So far, 13 point defects in crystals that contain barium have been calculated with SevenNet-0 in SevenNet 0.13.0, and their maximum shift of a host atom, defect formation energy and outward shift of the neighbours are listed in the table.

```
crystal,crystal structure,defect,max. shift of a host atom (Å),defect formation energy (eV),mean outward shift of neighbours (Å)
Ba2TiNbO6,P4/mmm,"O vacancy (next to 2 Nb), cell of 29 atoms",0.074,5.72,0.05
BaAgAs,P6_3/mmc,"Ag vacancy, cell of 23 atoms",0.082,0.41,-0.02
BaClF,P4/nmm,"F vacancy, cell of 23 atoms",0.134,4.85,0.13
BaZrO3,P4/mmm,"Ba vacancy, +1.5% biaxial strain in the (001) plane, cell of 29 atoms",0.143,8.01,0.12
Ba2YNbO6,Fm-3m,"Y-on-Ba antisite, cell of 30 atoms",0.163,1.44,-0.10
BaAlGeF,P4/nmm,"F vacancy, cell of 31 atoms",0.181,5.27,0.17
KBa2Nb3O9,P-3m1,"Nb vacancy (site 1 of 2), cell of 29 atoms",0.196,4.94,0.15
BaYCu2O5,P4/mmm,"O vacancy (site 2 of 2), cell of 35 atoms",0.203,0.89,0.20
Ba2Zr2N3F3,P-4m2,"F vacancy (4-fold site), cell of 29 atoms",0.221,5.55,0.02
BaSb2O6,P-31m,"Sb vacancy, cell of 26 atoms",0.294,12.29,0.19
BaCaTi2O6,Amm2,"O vacancy (3-fold site), cell of 29 atoms",0.312,4.72,0.05
Ba2TiSnO6,Amm2,"O vacancy (next to 1 Sn and 1 Ti), cell of 29 atoms",0.326,3.94,-0.01
BaPbS2O8,Pmc2_1,"S vacancy (site 2 of 2), cell of 23 atoms",1.957,8.59,-0.43
```

Here, outward shift of the neighbours seems unrelated to defect formation energy. At 0.20 Å, the outward shift of the neighbours of the O vacancy in BaYCu2O5 is the largest in the set, while the S vacancy in BaPbS2O8 comes lowest with -0.43 Å.

Here the defects carry no charge, and the energies assume exchange of atoms with the pure elements.